## Longitudinal speed of sound, mean nearest-neighbour distance and elastic constant C12 for a set of crystals that contain caesium

The table lists the longitudinal speed of sound, mean nearest-neighbour distance and elastic constant C12 of 9 crystals that contain caesium. All values were calculated with PBEsol in GPAW.

```
crystal,longitudinal speed of sound (km/s),mean nearest-neighbour distance (Å),C12 (GPa)
Cs2InAgF6 (Fm-3m),3.521,2.34,40.0
CsNaGeH6 (F-43m),3.562,1.92,15.7
CsTiTlCl6 (P3m1),2.168,2.55,12.2
Cs2AlInCl6 (Fm-3m),3.200,2.68,11.2
CsTiTlH6 (P3m1),2.608,1.97,10.7
Cs2NaYCl6 (Fm-3m),3.375,2.84,10.1
Cs2SnBr6 (Fm-3m),2.063,2.89,8.2
Cs2Mg2SbP (P4mm),3.192,3.05,6.8
CsPbBr3 (cubic perovskite),2.655,3.17,6.4
```

Crystals with a larger mean nearest-neighbour distance tend to have a lower elastic constant C12. CsTiTlCl6 and CsTiTlH6 go against this trend. The mean nearest-neighbour distance of CsTiTlCl6 is larger (2.55 Å against 1.97 Å). Yet its elastic constant C12 is higher: 12.2 GPa against 10.7 GPa. CsPbBr3 has the largest mean nearest-neighbour distance, 3.17 Å. CsNaGeH6 has the smallest mean nearest-neighbour distance, 1.92 Å.